## Electron affinity, ionisation energy and minimum direct gap of films that contain tin

What the table holds is the electron affinity, ionisation energy and minimum direct gap of 12 films that contain tin, and every value comes from a revPBE calculation run in GPAW. One thing to keep in mind is that the structures were relaxed beforehand with a different method, PBE.

| crystal | crystal structure | film | electron affinity (eV) | ionisation energy (eV) | minimum direct gap (eV) |
|---|---|---|---|---|---|
| SnSe2(001) | Fd-3m | 11.1 Å | 5.261 | 5.576 | 0.32 |
| Cs2SnI4Br2(101) | I4/mmm | 20.5 Å | 4.965 | 5.611 | 0.65 |
| Si2GeSn3(010) | Imm2 | 4.3 Å, H-capped | 3.619 | 4.341 | 0.72 |
| MgSnBi2(11-20) | R3m | 4.8 Å | 3.766 | 4.438 | 0.73 |
| Si3GeSn2C4(11-20) | P3m1 | 3.4 Å | 3.604 | 4.475 | 0.88 |
| Si4GeSn(100) | Imm2 | 8.1 Å, H-capped | 3.455 | 4.430 | 0.98 |
| Mg2Sn(111) | antifluorite | 7.9 Å | 3.089 | 3.438 | 1.07 |
| SnPb4Te4Se(100) | Imm2 | 4.6 Å | 3.244 | 4.296 | 1.13 |
| GeSnO4(001) | P2_1/c | 7.7 Å | 5.761 | 6.894 | 1.13 |
| SnS(010) | Pnma | 8.1 Å | 3.889 | 5.000 | 1.20 |
| SiGeSn2(110) | C2/m | 6.1 Å, H-capped | 3.279 | 4.965 | 1.81 |
| Zr2SnO6(010) | – | 8 Å, Sn at the surface | 3.990 | 5.714 | 1.82 |

There's a trend here: go to a larger electron affinity and the ionisation energy tends to be higher too. Take Si2GeSn3(010) and SiGeSn2(110), though. The electron affinity of Si2GeSn3(010) is larger, 3.619 eV to 3.279 eV, but its ionisation energy, at 4.341 eV, is lower than the 4.965 eV of SiGeSn2(110). If you put SnSe2(001) next to Zr2SnO6(010), you see the tendency fail again. The electron affinity of SnSe2(001) is larger (5.261 eV against 3.990 eV), but its ionisation energy (5.576 eV) is lower than that of Zr2SnO6(010) (5.714 eV). Of all the crystals here, GeSnO4(001) gives the highest ionisation energy, 6.894 eV, and Mg2Sn(111) the lowest ionisation energy, 3.438 eV.